Maximum gap near the Fermi level and maximum atomic spin moment across point defects in crystals that contain oxygen, computed values

The table below lists the maximum gap near the Fermi level and maximum atomic spin moment of 8 point defects in crystals that contain oxygen, all calculated with HSE03 in VASP. Before these calculations, the structures had already been relaxed with r2SCAN.

| crystal | crystal structure | defect | max. gap near the Fermi level (eV) | max. spin moment of an atom (μB) |
|---|---|---|---|---|
| Na2MoO4 | spinel | Ta-doped, cell of 56 atoms | 4.724 | 0.23 |
| Sc2TaNbO8 | P2 | Cd-doped, cell of 24 atoms | 4.470 | 0.20 |
| ScIn3O6 | R3 | Ca-doped, cell of 40 atoms | 3.140 | 0.11 |
| Y2TaNbO8 | C2 | Y vacancy (site 1 of 2), cell of 23 atoms | 2.431 | 0.61 |
| TiNbSbO6 | P-1 | 8.33% N | 1.720 | 0.57 |
| Sr3HfTi2O9 | P-3m1 | Bi-doped, cell of 30 atoms | 1.533 | 0.25 |
| BaSr2Ti3O9 | P-3m1 | Ti vacancy (site 1 of 2), cell of 29 atoms | 1.006 | 0.58 |
| InCuO2 | R-3m | Cu-on-In antisite, cell of 28 atoms | 0.860 | 0.87 |

A smaller maximum atomic spin moment is usually found in the crystals with a larger maximum gap near the Fermi level, although not in every case. The tendency does not hold for Ta-doped Na2MoO4 and Ca-doped ScIn3O6. The maximum gap near the Fermi level of Ta-doped Na2MoO4 is larger, 4.724 eV compared with 3.140 eV, but its maximum atomic spin moment, 0.23 μB, is larger than that of Ca-doped ScIn3O6, 0.11 μB. Among these crystals, Ca-doped ScIn3O6 has the smallest maximum atomic spin moment, 0.11 μB, while the Cu-on-In antisite in InCuO2 has the largest maximum atomic spin moment, 0.87 μB.